I ran HSE06@PBE calculations in GPAW 26.7.0 for 14 crystals that contain magnesium, and the table collects their band gaps. Structure relaxation was done earlier with PBEsol, and I kept those structures here. The mean atomic mass needs no calculation and follows directly from each formula.

```
crystal             band gap (eV)  mean atomic mass (u)
MgCd5Te6 (P3m1)              1.69                 112.7
Mg2HfSiAs4 (I-4)             1.72                  69.4
Mg2Zn2OF6 (Pmmn)             5.96                  28.1
MgCd3Se2S2 (Pm)              2.01                  72.9
Mg5Zn3Cd2Te10 (Pm)           2.16                  90.9
Mg2Zn3CdO6 (P31m)            2.98                  37.8
Mg5ZnO6 (C2/m)               5.50                  23.6
MgZn3S4 (Pm)                 3.59                  43.6
MgZn2In2O6 (R3m)             2.20                  43.7
MgAl2O4 (R3m)                6.43                  20.3
MgAl2S4 (spinel)             3.48                  29.5
Mg2ZnAl2Si3N8 (Pm)           3.64                  22.8
Mg2Ge5SnO8 (Pm)              1.70                  41.2
Mg2ZrHfO6 (I4/m)             3.65                  41.4
```

On the whole, band gap falls as mean atomic mass rises in this table, with some exceptions. One case against the trend: for Mg5Zn3Cd2Te10 the mean atomic mass is 90.9 u and the band gap is 2.16 eV, for Mg2Ge5SnO8 the mean atomic mass is 41.2 u and the band gap is 1.70 eV. The higher mean atomic mass here comes with the larger band gap. I also found Mg2ZrHfO6 and MgAl2S4 going against it. With 41.4 u against 29.5 u, Mg2ZrHfO6 has a higher mean atomic mass than MgAl2S4, while its band gap of 3.65 eV is larger than that of MgAl2S4, which is 3.48 eV. The largest band gap in the table belongs to MgAl2O4 (6.43 eV), the smallest to MgCd5Te6 (1.69 eV).